## Degree of spin polarisation near the Fermi level and net spin moment per atom of crystals that contain platinum

Listed here are 11 crystals that contain platinum together with their degree of spin polarisation near the Fermi level and net spin moment per atom. The calculations used TPSS as implemented in VASP. Before these calculations, all structures had been relaxed with PBEsol. Only the mean atomic mass is not calculated. It is fixed by the formula. Such calculations leave open whether all of these crystals can be made, since some exist only on paper.

| crystal | structure | degree of spin polarisation (%) | mean atomic mass (u) | net moment per atom (μB) |
|---|---|---|---|---|
| MnPt3 | Cu3Au type | 23.8 | 160.04 | 1.066 |
| FePt3 | Cmmm | 33.6 | 160.27 | 1.025 |
| Fe2Pd3Pt3 | P4mm | 39.1 | 127.02 | 1.074 |
| MnAl5Co2NiPt | Pm | 13.3 | 56.15 | 0.074 |
| Fe2Ni2PdPt3 | Pmmm | 54.4 | 115.09 | 1.188 |
| MnAl5Co2CuPt | Pm | 10.1 | 56.63 | 0.201 |
| VPtTe4 | P2/m | 37.5 | 126.07 | 0.278 |
| Co3Ni3PtW | P-4m2 | 42.9 | 91.47 | 0.419 |
| Fe3Pt | Cu3Au type | 50.6 | 90.65 | 2.076 |
| MnCo3Ni3Pt | P-4m2 | 30.9 | 75.36 | 1.246 |
| DyPtBi | half-Heusler | 93.3 | 188.85 | 1.625 |

The degree of spin polarisation near the Fermi level is highest for DyPtBi and lowest for MnAl5Co2CuPt, at 93.3 % and 10.1 % respectively. Crystals with a higher degree of spin polarisation near the Fermi level mostly have a larger net spin moment per atom as well. Co3Ni3PtW and MnCo3Ni3Pt go against this: Co3Ni3PtW has the higher degree of spin polarisation near the Fermi level of the two (42.9 % against 30.9 %), yet its net spin moment per atom is smaller, 0.419 μB against 1.246 μB. The tendency also fails for VPtTe4 and MnPt3. Although VPtTe4 has the higher degree of spin polarisation near the Fermi level of the two (37.5 % versus 23.8 %), its net spin moment per atom is smaller: 0.278 μB against 1.066 μB. Split by whether they contain manganese, the crystals differ in mean degree of spin polarisation near the Fermi level: 19.5 % for those 4, 50.2 % for the others.